The table below lists the maximum atomic spin moment and maximum gap near the Fermi level of 10 point defects in crystals that contain potassium, as they were calculated with HSE06 in VASP 6.6.1. Before these calculations, the structures had been relaxed with a different method, r2SCAN.

```
crystal     crystal structure                               defect  max. spin moment of an atom (μB)  max. gap near the Fermi level (eV)
K2Te             antifluorite            I-doped, cell of 24 atoms                             0.007                               2.336
KMgF3        cubic perovskite          K vacancy, cell of 39 atoms                             0.043                               9.464
KNbO3                    Amm2           Zr-doped, cell of 40 atoms                             0.077                               3.275
K2SnAs2                  Ibam           Sb-doped, cell of 30 atoms                             0.088                               0.760
K2CaC2O6                 R-3m                             12.5% Al                             0.252                               5.128
K2TaSbO6               P4/mmm                              16.7% N                             0.606                               0.625
KZn2BBr2O3                R32          B vacancy, cell of 35 atoms                             0.775                               2.694
KNiF3        cubic perovskite           Tl-doped, cell of 30 atoms                             1.764                               5.029
CsRbKCrF6               F-43m  Cs-on-Rb antisite, cell of 40 atoms                             2.857                               5.984
KCrS2                    R-3m                               25% Sr                             3.766                               1.595
```

The largest maximum atomic spin moment in the table was that of KCrS2 with 25% Sr, 3.766 μB, and the smallest was that of I-doped K2Te, 0.007 μB. In this table, knowing the maximum gap near the Fermi level of a crystal said little about its maximum atomic spin moment. Although K2CaC2O6 with 12.5% Al and Tl-doped KNiF3 hardly differed in maximum gap near the Fermi level (5.128 eV against 5.029 eV), they differed clearly in maximum atomic spin moment, which was 0.252 μB for K2CaC2O6 with 12.5% Al and 1.764 μB for Tl-doped KNiF3.